Using VASP with PBE+D3, we computed the layer spacing and mean nearest-neighbour distance of 6 sheets that contain tellurium. The results are listed in the table.

| crystal | form | layer spacing (Å) | mean nearest-neighbour distance (Å) |
|---|---|---|---|
| Cu2TeS | 3 layers | 5.487 | 2.378 |
| Sb2TeSe2 | 3 layers | 9.772 | 2.922 |
| BiTeCl | 2 layers | 6.324 | 2.981 |
| Bi2Te2Se | 3 layers | 10.093 | 3.068 |
| BiSbTe3 | parallel, Te over a deeper Te | 10.153 | 3.073 |
| Bi2Te3 | 2 layers | 10.194 | 3.112 |

The largest mean nearest-neighbour distance in the table was found for Bi2Te3, at 3.112 Å, while the smallest mean nearest-neighbour distance was that of Cu2TeS, at 2.378 Å. I found that a larger mean nearest-neighbour distance usually went together with a larger layer spacing. The trend was broken by BiTeCl and Sb2TeSe2: although the mean nearest-neighbour distance of BiTeCl (2.981 Å) was larger than that of Sb2TeSe2 (2.922 Å), its layer spacing (6.324 Å) was smaller than that of Sb2TeSe2 (9.772 Å).